For 11 films with (001) faces, the work function and density of states near the Fermi level were calculated with r2SCAN+rVV10 using VASP. The results are collected in the following table. The geometries were not optimized with the present method. They had been relaxed with PBE in advance.

```
crystal         crystal structure                     film  work function (eV)  DOS within 0.2 eV of the Fermi level (states/eV per atom)
Zr2HfCN2(001)                Immm                   19.6 Å                 2.4                                                        0.3
Fe(001)                       bcc                   21.2 Å                 3.8                                                        0.7
Ta3Si4Ge2(001)                 C2                   20.0 Å                 4.4                                                        0.5
CoWP(001)                    Pnma                   10.1 Å                 4.4                                                        0.6
AlPt(001)                   P2_13                    7.4 Å                 4.6                                                        0.3
TiAl2(001)               I4_1/amd                   12.2 Å                 4.4                                                        0.5
Nb3Mo4(001)                  C2/m                    7.1 Å                 3.7                                                        1.0
Nb(001)                         –  12 Å, Nb at the surface                 3.6                                                        1.2
HfTa2C3(001)                 Immm                   19.2 Å                 4.3                                                        0.3
V2Cl(001)                    C222                   23.0 Å                 4.6                                                        1.2
YS(001)                 rock salt                   16.6 Å                 2.3                                                        0.4
```

For the crystals considered here, the density of states near the Fermi level and the work function vary largely independently of each other.